## Data for crystals of space group P2_1/m that contain tin: lattice parameter b, formation energy and mean nearest-neighbour distance

The table below lists the lattice parameter b, formation energy and mean nearest-neighbour distance of 9 crystals of space group P2_1/m that contain tin, as calculated with PET-OMAD-S in UPET.

```
crystal    b (Å)  formation energy (eV/atom)  mean nearest-neighbour distance (Å)
Si2SnN4   3.0607                      −0.696                                1.774
Ge2SnN4   3.1894                      −0.033                                1.865
GeSn2N4   3.3043                       0.101                                1.923
GeSn2P4   3.9199                       0.248                                2.421
Ge3Sn     4.1194                       0.069                                2.521
GeSn2As4  4.0307                       0.187                                2.544
Cu2AgSn   4.4062                       0.013                                2.638
PdSnTe2   4.4535                      −0.237                                2.685
CuAg2Sn   4.5327                       0.000                                2.743
```

A larger lattice parameter b tends to go with a larger mean nearest-neighbour distance in this table. An exception is found in Ge3Sn and GeSn2As4: Ge3Sn has the larger lattice parameter b of the two (4.1194 Å against 4.0307 Å), yet its mean nearest-neighbour distance is smaller than that of GeSn2As4 (2.521 Å against 2.544 Å). The 3 crystals that contain nitrogen have a mean lattice parameter b of 3.1848 Å, the others one of 4.2437 Å.